# Mean nearest-neighbour distance and net spin moment per atom in a set of films that contain oxygen

The table below lists the mean nearest-neighbour distance and net spin moment per atom of 6 films that contain oxygen, all calculated with PBEsol in VASP 6.6.1.

```
crystal        crystal structure                    film  mean nearest-neighbour distance (Å)  net moment per atom (μB)
VO2(001)                    Pnma                   4.2 Å                               1.8187                       0.3
Ta2CoO6(001)            P4_2/mnm                   4.5 Å                               1.8476                       0.3
MnWO4(001)                  P2/c                   7.5 Å                               1.8605                       0.8
MgFeO2(11-20)               R-3m                   8.9 Å                               2.0253                       1.0
LaGdO3(11-20)               P3m1                   5.7 Å                               2.2017                       1.4
Gd2SO2(0001)                   –  12 Å, S at the surface                               2.4384                       2.8
```

The mean nearest-neighbour distance spans from 1.8187 Å for VO2(001) up to 2.4384 Å for Gd2SO2(0001). If we compare the net spin moment per atom with the mean nearest-neighbour distance, we find that the two rise together for the most part.